Distance to the site's neighbours and gap between filled and empty levels for a set of carbon-doped crystals that contain nitrogen

This section collects distance to the site's neighbours and gap between filled and empty levels for 6 carbon-doped crystals that contain nitrogen. The values are results of r2SCAN calculations carried out with GPAW.

| crystal | crystal structure | defect | mean distance to neighbours (Å) | gap between filled and empty levels (eV) |
|---|---|---|---|---|
| Si2GeN4 | spinel | C-doped, cell of 28 atoms | 1.9204 | 0.00 |
| BN | wurtzite | C-doped, cell of 36 atoms | 1.5782 | 0.00 |
| B2PN | P-4m2 | C-doped, cell of 32 atoms | 1.6319 | 0.00 |
| Si3Ge3N8 | R3 | C-doped, cell of 28 atoms | 1.8706 | 1.61 |
| Ge3N4 | I-43d | C-doped, cell of 28 atoms | 1.9095 | 1.63 |
| Si3N4 | I-43d | C-doped, cell of 28 atoms | 1.8250 | 1.67 |

Comparing the gap between filled and empty levels with the distance to the site's neighbours across the table reveals no consistent pattern.